This entry collects the band gap and electron affinity of 11 films that contain oxygen. The values are results of r2SCAN calculations performed with VASP. The crystal structures had previously been relaxed with PBE, and these calculations were made on the relaxed structures.

| crystal | crystal structure | film | band gap (eV) | electron affinity (eV) |
|---|---|---|---|---|
| Li2CuO2(010) | Immm | 7.4 Å | 0.7 | 3.121 |
| Bi2SO2(101) | I4/mmm | 11.1 Å | 2.1 | 2.929 |
| Sr2MgWO6(100) | I4/m | 8.4 Å | 2.1 | 3.386 |
| NbVO5(100) | Pmn2_1 | 3.7 Å | 2.7 | 4.703 |
| Ta2O5(100) | Pmmn | 9.7 Å | 2.7 | 3.745 |
| CaO(110) | rock salt | 10.2 Å | 2.7 | 1.091 |
| GeO2(001) | rutile | 5.8 Å | 2.7 | 5.810 |
| TaNbO5(010) | Cm | 7.7 Å | 2.8 | 3.946 |
| Si3GeO8(100) | Cmmm | 9.1 Å | 3.5 | 4.606 |
| SiO2(001) | P4_12_12 | 10.6 Å | 4.1 | 4.350 |
| CsClO3(100) | Pmn2_1 | 9.8 Å | 5.8 | 0.750 |

The values of electron affinity lie between 0.750 eV, found for CsClO3(100), and 5.810 eV, found for GeO2(001). The values of the electron affinity and those of the band gap vary independently of one another, as far as this table shows.